Computed volume per atom and density across crystals of space group Pm that contain silicon

Calculated with PBEsol in the unnamed code, the volume per atom and density of 17 crystals of space group Pm that contain silicon are collected in the table below.

```
crystal      volume per atom (Å³)  density (g/cm³)
CoIr3Si4                    13.31           11.666
HfTaW2Si4                   14.94           11.661
Hf3Ni4Si                    14.60           11.346
TiNi6Ir2Si3                 11.70           10.276
HfVW2Si4                    14.45           10.194
Pd8Si3Ge                    14.18            9.838
Ni5Pt2IrSi8                 12.90            8.856
Ti2PtIrSi4                  14.18            8.713
ZrHf2TiSi4                  16.33            7.734
Ti2PdIrSi4                  14.18            7.419
Ti4Ni3PtSi4                 13.24            7.052
Ti2NiIrSi4                  13.53            7.042
Ni8Si5Ge3                   12.29            6.989
HfTi3Si3Ge                  15.35            6.476
SiGeSn2O8                   10.35            6.230
Si3GeSn2Sb8                 30.19            5.377
Mg2SiSnN4                   12.31            4.239
```

No clear relation between density and volume per atom shows up in this table. In g/cm³, density is 1.6605 times the mean atomic mass in u divided by the volume per atom in Å³.

Of the crystals in the table, 3 contain tin. Their mean density is 5.282 g/cm³, compared with 8.947 g/cm³ for the remainder. The series Ti2NiIrSi4 7.042 g/cm³, Ti2PdIrSi4 7.419 g/cm³, Ti2PtIrSi4 8.713 g/cm³ replaces one element by the next one down its group, and density grows at each step. At the top of the density range sits CoIr3Si4 with 11.666 g/cm³. At the bottom is Mg2SiSnN4 with 4.239 g/cm³.